For 9 crystals of space group Cm, the band gap and formation energy were calculated at the LDA level in GPAW 26.7.0. The results are tabulated below.

```
crystal        band gap (eV)  formation energy (eV/atom)
Cd6Te3SeS2              0.36                       −0.48
ZnCd3Te4                0.65                       −0.36
Hg6Te3SeS2              0.00                       −0.19
Ge2Pb2Te3SeS2           0.00                       −0.16
GaAlSb2                 0.31                       −0.14
Al2Ga3In3Sb8            0.00                       −0.11
NbSiC2                  0.00                        0.05
Si10GeC                 0.00                        0.14
Si4Ge2C                 0.00                        0.20
```

Si4Ge2C came out with the highest formation energy, 0.20 eV/atom. At the other end, Cd6Te3SeS2 gave −0.48 eV/atom. Crystals with a larger band gap generally had a lower formation energy. Against the tendency, GaAlSb2 shows a larger band gap than Hg6Te3SeS2 (0.31 eV vs. 0.00 eV), while its formation energy is higher (−0.14 eV/atom vs. −0.19 eV/atom). The mean formation energy was 0.13 eV/atom among the 3 crystals that contain carbon and −0.24 eV/atom among the rest.